**Calculated elastic constant C11, effective electron mass and entropy at 298 K for crystals of four elements**

For 15 crystals of four elements, the elastic constant C11, effective electron mass and entropy at 298 K were calculated with PBEsol using VASP 6.6.1. The values are given below.

| crystal | C11 (GPa) | electron mass (mₑ) | entropy at 298 K (J/(K·mol of atoms)) |
|---|---|---|---|
| Sc2GaInN4 (R-3m) | 388.80 | 0.59 | 19.30 |
| CaMgSi2O6 (R-3) | 360.68 | 0.54 | 12.64 |
| Sr2H2BrCl (P4mm) | 78.07 | 0.52 | 27.98 |
| CaMgGe2O6 (R-3) | 287.49 | 0.40 | 16.08 |
| ScGaInN3 (P3m1) | 380.51 | 0.37 | 20.45 |
| BaAgSF (P4/nmm) | 110.95 | 0.35 | 37.65 |
| AlBSbP (P3m1) | 180.90 | 0.26 | 21.72 |
| K4ZnAsP (R3m) | 32.44 | 0.25 | 43.17 |
| SrZnPF (P4/nmm) | 144.31 | 0.25 | 30.53 |
| CaZnAsF (P4/nmm) | 148.74 | 0.23 | 31.88 |
| SrZnAsF (P4/nmm) | 134.22 | 0.22 | 34.14 |
| AlInCdSe4 (I-4) | 47.25 | 0.14 | 38.16 |
| MgZnBeTe3 (P3m1) | 76.80 | 0.14 | 35.99 |
| ZnCu2SiSe4 (I-42m) | 99.13 | 0.07 | 34.86 |
| Zn2HgSe2S (I-4m2) | 101.58 | 0.05 | 38.69 |

In terms of entropy at 298 K, K4ZnAsP comes out on top with 43.17 J/(K·mol of atoms), and CaMgSi2O6 at the bottom with 12.64 J/(K·mol of atoms). A higher entropy at 298 K mostly goes together with a lower elastic constant C11 in this table.

A counterexample is given by BaAgSF and Sr2H2BrCl. Although BaAgSF has the higher entropy at 298 K (37.65 J/(K·mol of atoms) against 27.98 J/(K·mol of atoms)), a higher elastic constant C11 is obtained for it (110.95 GPa against 78.07 GPa). Averaged over the 3 crystals that contain calcium, the entropy at 298 K comes to 20.20 J/(K·mol of atoms), while the other crystals give a mean of 31.89 J/(K·mol of atoms).